Crystals of space group P2_13 that contain silicon: density and mean nearest-neighbour distance

The following density and mean nearest-neighbour distance of 11 crystals of space group P2_13 that contain silicon come from calculations I ran in UPET with PET-OMAD-S. The mean atomic mass is not a calculated result but follows directly from the formula.

```
crystal	mean atomic mass (u)	density (g/cm³)	mean nearest-neighbour distance (Å)
TcSi	62.5	7.916	2.38
CrSi	40.0	5.664	2.29
CoSi	43.5	6.856	2.30
PdSi	67.3	8.026	2.56
RuSi	64.6	8.327	2.38
PtSi	111.6	12.669	2.45
ReSi	107.1	13.203	2.39
OsSi	109.2	13.587	2.38
NiSi	43.4	6.453	2.34
BaPtSi	120.2	8.232	2.62
FeSi	42.0	6.535	2.26
```

I find the largest value of mean nearest-neighbour distance for BaPtSi, 2.62 Å, and the smallest for FeSi, 2.26 Å. As a rule, a higher mean atomic mass goes with a larger mean nearest-neighbour distance in this table, with some exceptions. OsSi and PdSi go against this: OsSi has the higher mean atomic mass of the two (109.2 u against 67.3 u), yet its mean nearest-neighbour distance is smaller (2.38 Å against 2.56 Å). Down the group, the mean nearest-neighbour distance shows no steady trend: NiSi 2.34 Å, PdSi 2.56 Å, PtSi 2.45 Å.